Computed volume per atom and lattice parameter c in crystals of space group I4/mmm that contain nitrogen

Calculations with GAM in VASP 6.6.1 give the volume per atom and lattice parameter c of the 6 crystals of space group I4/mmm that contain nitrogen listed here.

| crystal | volume per atom (Å³) | c (Å) |
|---|---|---|
| Al3GaP2N2 | 12.564 | 9.3895 |
| AlGa3P2N2 | 13.371 | 9.6486 |
| ZrNb2CN2 | 11.501 | 13.5718 |
| TiNb2CN2 | 10.769 | 13.6059 |
| Nb2VCN2 | 10.652 | 13.8492 |
| Nb2MoCN2 | 11.001 | 13.9168 |

Crystals with a larger volume per atom tend to have a smaller lattice parameter c. One counterexample is AlGa3P2N2, whose volume per atom of 13.371 Å³ is larger than that of Al3GaP2N2 (12.564 Å³), although its lattice parameter c, 9.6486 Å, is larger than the 9.3895 Å of Al3GaP2N2. The volume per atom ranges from 10.652 Å³ for Nb2VCN2 to 13.371 Å³ for AlGa3P2N2.